**Mean nearest-neighbour distance and density of crystals of space group P4/nmm that contain antimony**

For 8 crystals of space group P4/nmm that contain antimony, mean nearest-neighbour distance and density were calculated with LDA using GPAW 26.7.0. The results are tabulated below. Unlike the other columns, the mean atomic mass comes from the formula alone.

```json
[
  {"crystal": "KPbSb", "mean nearest-neighbour distance (Å)": 3.24, "density (g/cm³)": 5.699, "mean atomic mass (u)": 122.7},
  {"crystal": "LaAgSb2", "mean nearest-neighbour distance (Å)": 2.97, "density (g/cm³)": 8.210, "mean atomic mass (u)": 122.6},
  {"crystal": "InSb", "mean nearest-neighbour distance (Å)": 2.96, "density (g/cm³)": 7.392, "mean atomic mass (u)": 118.3},
  {"crystal": "BaCdSbF", "mean nearest-neighbour distance (Å)": 2.75, "density (g/cm³)": 6.749, "mean atomic mass (u)": 97.6},
  {"crystal": "BaZnSbF", "mean nearest-neighbour distance (Å)": 2.65, "density (g/cm³)": 6.348, "mean atomic mass (u)": 85.9},
  {"crystal": "SrZnSbF", "mean nearest-neighbour distance (Å)": 2.57, "density (g/cm³)": 6.015, "mean atomic mass (u)": 73.4},
  {"crystal": "CaZnSbF", "mean nearest-neighbour distance (Å)": 2.50, "density (g/cm³)": 5.516, "mean atomic mass (u)": 61.6},
  {"crystal": "NaMgSb", "mean nearest-neighbour distance (Å)": 2.93, "density (g/cm³)": 3.639, "mean atomic mass (u)": 56.4}
]
```

The mean atomic mass and the mean nearest-neighbour distance largely follow each other: a higher mean atomic mass usually comes with a larger mean nearest-neighbour distance. The trend does not hold for BaZnSbF and NaMgSb. With 85.9 u against 56.4 u, the mean atomic mass of BaZnSbF is higher, while its mean nearest-neighbour distance, 2.65 Å against 2.93 Å, is smaller. The largest mean nearest-neighbour distance is found for KPbSb and the smallest mean nearest-neighbour distance for CaZnSbF, at 3.24 Å and 2.50 Å.